For 15 crystals of space group Cm, the maximum atomic spin moments given below were calculated with r2SCAN using VASP 6.6.1. Structural relaxation preceded the calculations and was done with PBE+U. Unlike the other quantities, the mean atomic mass is taken from the formula rather than calculated.

| crystal | max. spin moment of an atom (μB) | mean atomic mass (u) |
|---|---|---|
| KCoSn3O8 | 0.0 | 44.8 |
| Na6Li2Ni5O10 | 0.5 | 26.3 |
| Na2V6O15 | 0.9 | 25.7 |
| SrMg3Ni2O6 | 1.6 | 31.2 |
| Li3Cr2O5 | 2.7 | 20.5 |
| Cs3Co2NiF9 | 2.7 | 49.8 |
| Co2SnPO7 | 2.9 | 34.5 |
| BaCrNO5 | 2.9 | 35.4 |
| NaMn3NiO8 | 3.0 | 28.8 |
| Li3MnAg2F8 | 3.8 | 31.7 |
| BaVFeO4 | 3.9 | 44.0 |
| KAl8Fe3O17 | 4.1 | 23.9 |
| KFeSn3O8 | 4.1 | 44.5 |
| Mn4B3BiO10 | 4.6 | 34.5 |
| Sr4Mg3MnF16 | 4.6 | 32.6 |

Here mean atomic mass gives no clear indication of maximum atomic spin moment.